### Computed maximum gap near the Fermi level and maximum atomic spin moment for a set of point defects in crystals that contain aluminium

The following table reports calculated maximum gap near the Fermi level and maximum atomic spin moment for 15 point defects in crystals that contain aluminium, obtained with PBEsol in ABINIT 10.8.3.

\begin{tabular}{lrrrr}
\hline
crystal & crystal structure & defect & max. gap near the Fermi level (eV) & max. spin moment of an atom (μB) \\
\hline
Al3InO6 & R3 & 8.33\% N & 2.3 & 0.642 \\
Al2GaInO6 & Cm & Al vacancy (6-fold site), cell of 29 atoms & 2.5 & 0.631 \\
Al3GaO6 & Cm & Al vacancy (site 3 of 3), cell of 29 atoms & 3.9 & 0.555 \\
Al2O3 & R-3c & Zr-doped, cell of 40 atoms & 5.4 & 0.554 \\
Al4Bi2O9 & Pbam & Bi vacancy, cell of 29 atoms & 3.0 & 0.451 \\
Cs3AlO3 & P2\_1/c & P-doped, cell of 28 atoms & 1.5 & 0.331 \\
ScAl2GaO6 & R3 & Ga vacancy, cell of 39 atoms & 4.4 & 0.322 \\
LuAl3O6 & R3 & Al vacancy (site 2 of 3), cell of 39 atoms & 5.0 & 0.319 \\
AlGaO3 & R32 & Ge-doped, cell of 40 atoms & 3.0 & 0.308 \\
Al3InN4 & P-43m & Al vacancy, cell of 31 atoms & 1.6 & 0.291 \\
AlN & wurtzite & Sn-doped, cell of 36 atoms & 2.9 & 0.177 \\
YAl2N3 & Cmc2\_1 & 25\% Zn & 2.0 & 0.126 \\
AlGa3O6 & Cm & 16.7\% Zn & 2.6 & 0.126 \\
ScAl3O6 & R3 & Zn-doped, cell of 40 atoms & 5.0 & 0.101 \\
Al2InP3 & Imm2 & P vacancy (next to 2 Al and 2 In), cell of 29 atoms & 0.9 & 0.045 \\
\hline
\end{tabular}

Within this set, the maximum atomic spin moment and the maximum gap near the Fermi level show no clear relation to each other. The 11 crystals that contain oxygen have a mean maximum atomic spin moment of 0.395 μB, compared with 0.160 μB for the remaining crystals.